Films that contain tin: mean nearest-neighbour distance and surface energy

We calculated the mean nearest-neighbour distance and surface energy of 8 films that contain tin with MACE-MPA-0+D3(BJ), using MACE 0.3.16, and collect the values below.

| crystal | crystal structure | film | mean nearest-neighbour distance (Å) | surface energy (J/m²) |
|---|---|---|---|---|
| CdSnO3(11-20) | R-3 | 8.2 Å | 2.082 | 1.364 |
| ZrPdSn(110) | half-Heusler | 8.9 Å | 2.710 | 1.878 |
| HfSnO4(101) | I4_1/amd | 9.7 Å | 1.972 | 1.102 |
| SnSiO4(110) | C222_1 | 15.3 Å | 1.697 | 0.569 |
| TiNiSn(110) | half-Heusler | 6.2 Å | 2.507 | 2.085 |
| Sr2ZrSnO6(100) | I4/m | 5.8 Å | 2.099 | 1.269 |
| ZrSnS4(110) | Imma | 5.1 Å | 2.448 | 0.589 |
| ScAuSn(110) | half-Heusler | 4.6 Å | 2.742 | 1.396 |

No crystal in the table exceeds the mean nearest-neighbour distance of ScAuSn(110), and none falls below that of SnSiO4(110). Crystals with a higher surface energy mostly have a larger mean nearest-neighbour distance as well. Compare CdSnO3(11-20) and ZrSnS4(110): the surface energy is 1.364 J/m² for CdSnO3(11-20) and 0.589 J/m² for ZrSnS4(110), while the mean nearest-neighbour distance is 2.082 Å and 2.448 Å. Against the tendency, the mean nearest-neighbour distance of CdSnO3(11-20) is smaller.